Calculated mean nearest-neighbour distance and density for crystals of space group P4/nmm that contain bismuth

Here are 6 crystals of space group P4/nmm that contain bismuth. The columns show mean nearest-neighbour distance and density. These are calculated values. The method is PBEsol, and the program is SIESTA 5.4.2. The atomic mass values are not results of the calculations. They follow from the composition in the formula.

```json
[
  {"crystal": "Bi", "mean nearest-neighbour distance (Å)": 3.237, "density (g/cm³)": 10.283, "mean atomic mass (u)": 209.0},
  {"crystal": "InBi", "mean nearest-neighbour distance (Å)": 3.127, "density (g/cm³)": 8.979, "mean atomic mass (u)": 161.9},
  {"crystal": "LiLaBi2", "mean nearest-neighbour distance (Å)": 3.071, "density (g/cm³)": 8.502, "mean atomic mass (u)": 141.0},
  {"crystal": "Na2ScBiSb", "mean nearest-neighbour distance (Å)": 3.057, "density (g/cm³)": 4.592, "mean atomic mass (u)": 84.3},
  {"crystal": "La2BiN", "mean nearest-neighbour distance (Å)": 2.618, "density (g/cm³)": 7.675, "mean atomic mass (u)": 125.2},
  {"crystal": "La4BiSbO4", "mean nearest-neighbour distance (Å)": 2.612, "density (g/cm³)": 6.925, "mean atomic mass (u)": 95.0}
]
```

There is a trend here. Where the density is higher, the mean nearest-neighbour distance is mostly larger as well. An exception is La2BiN compared with Na2ScBiSb. Its density is higher: 7.675 g/cm³ versus 4.592 g/cm³. Its mean nearest-neighbour distance is smaller: 2.618 Å versus 3.057 Å. Bi has the largest mean nearest-neighbour distance in the table, at 3.237 Å. La4BiSbO4 has the smallest, at 2.612 Å.